The table below lists the band gaps of 11 crystals of space group Pmma, which we calculate with HSE06@PBE in GPAW. The crystal structures used here are relaxed beforehand with PBEsol. Unlike the other values, the mean atomic mass follows directly from the formula.

| crystal | band gap (eV) | mean atomic mass (u) |
|---|---|---|
| CsAuTe | 1.695 | 152.5 |
| RbAuTe | 1.244 | 136.7 |
| CaPbO2 | 1.953 | 69.8 |
| HfWO5 | 1.845 | 63.2 |
| ZrHfO4 | 5.998 | 55.6 |
| TaSbO5 | 1.715 | 54.7 |
| Sr2ZrHfO6 | 5.675 | 54.1 |
| SiGe | 0.902 | 50.4 |
| CaSnO2 | 1.359 | 47.7 |
| WMoO6 | 1.841 | 47.0 |
| ZnCdGeO4 | 2.365 | 44.9 |

Of all crystals in the table, ZrHfO4 has the largest band gap (5.998 eV) and SiGe the smallest (0.902 eV). In this table, band gap and mean atomic mass show no clear relation.